Using GPAW 26.7.0 at the PBE level, I obtained the electron affinity, minimum direct gap, mean nearest-neighbour distance and ionisation energy of 7 sheets that contain tungsten, as listed below.

| crystal | electron affinity (eV) | minimum direct gap (eV) | mean nearest-neighbour distance (Å) | ionisation energy (eV) |
|---|---|---|---|---|
| WTeO | 3.28 | 0.74 | 2.254 | 3.88 |
| WSe2 | 3.54 | 1.56 | 2.548 | 5.10 |
| WMoTe2S2 | 3.69 | 1.43 | 2.541 | 4.97 |
| Re2WS6 | 4.32 | 0.56 | 2.410 | 4.69 |
| NbReWS6 | 4.46 | 1.38 | 2.412 | 5.75 |
| WO2 | 4.97 | 1.90 | 2.051 | 6.35 |
| WMoO4 | 5.42 | 1.71 | 2.035 | 6.51 |

In most cases, the crystal with the larger electron affinity also has the higher ionisation energy. Not every pair follows this. For Re2WS6 the electron affinity is 4.32 eV and for WSe2 it is 3.54 eV, so Re2WS6 has the larger electron affinity, yet the ionisation energy of Re2WS6, 4.69 eV, is lower than that of WSe2, 5.10 eV. I find the largest electron affinity for WMoO4 (5.42 eV) and the smallest for WTeO (3.28 eV).